Density and lattice parameter a of crystals with the rock-salt structure

Below are density and lattice parameter a of 11 crystals with the rock-salt structure. All values were calculated with LDA in VASP.

```json
[
  {"crystal": "RbBr", "density (g/cm³)": 3.7, "a (Å)": 6.678},
  {"crystal": "AgBr", "density (g/cm³)": 7.2, "a (Å)": 5.586},
  {"crystal": "YPt", "density (g/cm³)": 10.6, "a (Å)": 5.630},
  {"crystal": "CaSe", "density (g/cm³)": 4.1, "a (Å)": 5.801},
  {"crystal": "EuO", "density (g/cm³)": 9.5, "a (Å)": 4.904},
  {"crystal": "InPd", "density (g/cm³)": 9.7, "a (Å)": 5.338},
  {"crystal": "PtRh", "density (g/cm³)": 15.3, "a (Å)": 5.062},
  {"crystal": "AlCl", "density (g/cm³)": 2.1, "a (Å)": 5.845},
  {"crystal": "VH", "density (g/cm³)": 6.0, "a (Å)": 3.868},
  {"crystal": "YAs", "density (g/cm³)": 5.9, "a (Å)": 5.702},
  {"crystal": "IrP", "density (g/cm³)": 12.9, "a (Å)": 4.862}
]
```

- RbBr has the largest lattice parameter a at 6.678 Å. VH has the smallest lattice parameter a at 3.868 Å.
- A higher density generally goes with a smaller lattice parameter a here, though not in every case.
- Compare YPt and VH. YPt has a higher density (10.6 g/cm³ vs 6.0 g/cm³), but its lattice parameter a is larger: 5.630 Å vs 3.868 Å.

Densities from LDA are usually slightly too high, because its volumes are slightly smaller than measured.